Table of maximum zone-centre phonon frequency without LO shift and transverse speed of sound for crystals of space group Pmn2_1

The 16 crystals of space group Pmn2_1 in the table below were calculated with PET-MAD-S 1.6 in UPET, and for each we give the maximum zone-centre phonon frequency without LO shift and transverse speed of sound.

```
crystal	max. phonon at Γ, no LO shift (cm⁻¹)	transverse speed of sound (km/s)
CuAgPdSn	182	1.54
InCd2AgS4	316	1.69
LiBiPCl	332	1.76
ZrPtGe2	242	1.83
Pd2GeSn	214	1.88
AlCd2AgS4	439	2.02
BaSrF4	359	2.13
Pd2SiSn	345	2.31
Li3BiO4	644	2.47
Sr2Ca2SiGe	238	2.81
MoTeSe	260	3.00
IrAsS	362	3.09
TaNbO4	658	3.28
GaBSbN	887	3.55
TiNbO4	684	4.15
ZrTiSi2	418	4.27
```

- As a rule, though not a strict one, the maximum zone-centre phonon frequency without LO shift increases along with the transverse speed of sound.
- One departure concerns MoTeSe and AlCd2AgS4. With 3.00 km/s, MoTeSe has a higher transverse speed of sound than AlCd2AgS4 with 2.02 km/s, but its maximum zone-centre phonon frequency without LO shift is lower: 260 cm⁻¹ compared with 439 cm⁻¹.
- A second exception is Sr2Ca2SiGe, which has a higher transverse speed of sound than LiBiPCl (2.81 km/s against 1.76 km/s), yet its maximum zone-centre phonon frequency without LO shift is lower than that of LiBiPCl (238 cm⁻¹ against 332 cm⁻¹).
- Looking at the maximum zone-centre phonon frequency without LO shift, the largest value belongs to GaBSbN (887 cm⁻¹) and the smallest to CuAgPdSn (182 cm⁻¹).
- Splitting the table, we find a mean maximum zone-centre phonon frequency without LO shift of 662 cm⁻¹ for the 3 crystals that contain oxygen and of 353 cm⁻¹ for all others.